Table of volume per atom and formation energy for crystals of space group P4/mmm that contain palladium

The table lists the volume per atom and formation energy of 13 crystals of space group P4/mmm that contain palladium, calculated with MACE-MPA-0 in MACE. Unlike the other columns, the mean atomic mass comes from the formula alone and was not calculated.

```
crystal,mean atomic mass (u),volume per atom (Å³),formation energy (eV/atom)
InPd2Sn,111.6,19.1,-0.2989
AuPd2Sn,132.1,17.6,-0.3607
AgPd2Sn,109.9,17.5,-0.3477
TiCdPd2,93.3,17.0,-0.5242
CuPd2Sn,98.8,16.0,-0.3451
Ba2Ca2ZnPd3O8,54.2,15.9,-1.7748
FePd3,93.8,14.8,-0.1024
PdIr,149.3,14.7,0.1958
CoNiPd2,82.6,13.4,0.0606
Fe2CoPd,69.3,12.9,-0.0088
CdPdO2,62.7,12.6,-0.6495
Fe4Co3Pd,63.3,12.3,-0.0215
Cu6PdRhN2,61.9,11.6,0.2097
```

On the whole, the volume per atom and the mean atomic mass rise together: where the volume per atom is larger, the mean atomic mass is mostly higher too. An exception can be seen in TiCdPd2 and PdIr. With a volume per atom of 17.0 Å³ against 14.7 Å³, TiCdPd2 has the larger volume per atom, and still its mean atomic mass is lower: 93.3 u against 149.3 u for PdIr. Going down the group in the series CuPd2Sn 16.0 Å³, AgPd2Sn 17.5 Å³, AuPd2Sn 17.6 Å³, the volume per atom rises without interruption.